Listed are 10 crystals that contain cadmium together with their mean nearest-neighbour distance, formation energy and density. The numbers come from calculations with PET-OMat-S+D3(BJ), run in UPET. Unlike the other columns, the mean atomic mass comes from the formula alone and needs no calculation.

```
crystal           structure  mean atomic mass (u)  mean nearest-neighbour distance (Å)  formation energy (eV/atom)  density (g/cm³)
Cd3HgSeS3                Pm                 89.12                                 2.56                     −0.5332             5.64
Mg2Cd2HgTe5              C2                111.20                                 2.79                     −0.4765             5.42
BaCd2AsP               P4mm                 93.61                                 2.76                     −0.4479             5.27
ZnBe5Cd3Hg3S12         P31m                 59.76                                 2.26                     −0.6380             5.03
Cd7Se2S5                R3m                 78.94                                 2.56                     −0.6403             5.01
CdS             zinc blende                 72.23                                 2.54                     −0.6841             4.76
ZnCdNCl                P3m1                 56.81                                 2.12                     −0.1955             4.73
Ca4Cd4AsP3Cl4         P-6m2                 57.47                                 2.64                     −1.1154             3.54
Rb4CdAsP                R3m                 80.03                                 3.03                     −0.3342             3.26
Mg3CdSeS3              Amm2                 45.06                                 2.47                     −1.2326             3.15
```

Of all entries, Cd3HgSeS3 has the highest density (5.64 g/cm³) and Mg3CdSeS3 has the lowest density (3.15 g/cm³). Looking down the table, you will see that a higher density mostly comes with a higher mean atomic mass, although not in every case. The trend does not hold for Rb4CdAsP compared with ZnBe5Cd3Hg3S12. Although Rb4CdAsP has the higher mean atomic mass, 80.03 u against 59.76 u, its density of 3.26 g/cm³ is lower than the 5.03 g/cm³ of ZnBe5Cd3Hg3S12. The volume per atom of Rb4CdAsP is 40.7 Å³, that of ZnBe5Cd3Hg3S12 only 19.7 Å³. This is why Rb4CdAsP ends up less dense although its atoms are heavier, since density is mass per atom over volume per atom.